The following table holds calculated band gaps for 14 crystals that contain oxygen. The calculations used PBE+D3 and were run in GPAW. All structures used here had first been relaxed with PBE. The column of mean atomic mass follows from the chemical formula and was not calculated.

| crystal | band gap (eV) | mean atomic mass (u) |
|---|---|---|
| Au5HgSbO6 (P-31c) | 0.0 | 107.9 |
| Ag6AsNO8 (P23) | 0.0 | 54.0 |
| Ag3NO4 (P-43n) | 0.0 | 50.2 |
| MgZn2CdO4 (Pm) | 0.8 | 41.4 |
| In2O3 (R-3c) | 1.0 | 55.5 |
| Si2GeSn3O12 (P1) | 2.5 | 37.6 |
| LuGaO3 (R32) | 2.8 | 58.5 |
| La2LuAl3O9 (Cmmm) | 3.3 | 45.2 |
| Mg4SiSnO8 (P2/m) | 3.4 | 26.6 |
| ZnBe3O4 (Amm2) | 3.5 | 19.6 |
| Na4B2O5 (C2/c) | 3.7 | 17.6 |
| Al2O3 (R-3c) | 5.8 | 20.4 |
| SiO2 (P4_12_12) | 6.0 | 20.0 |
| BeO (P4_2/mnm) | 7.1 | 12.5 |

On the whole, a larger band gap goes with a lower mean atomic mass. LuGaO3 and Ag3NO4 depart from this pattern. The band gap is larger for LuGaO3 (2.8 eV) than for Ag3NO4 (0.0 eV), yet the mean atomic mass of LuGaO3, at 58.5 u, is higher than the 50.2 u found for Ag3NO4.

As a rule, PBE+D3 underestimates band gaps relative to measurement.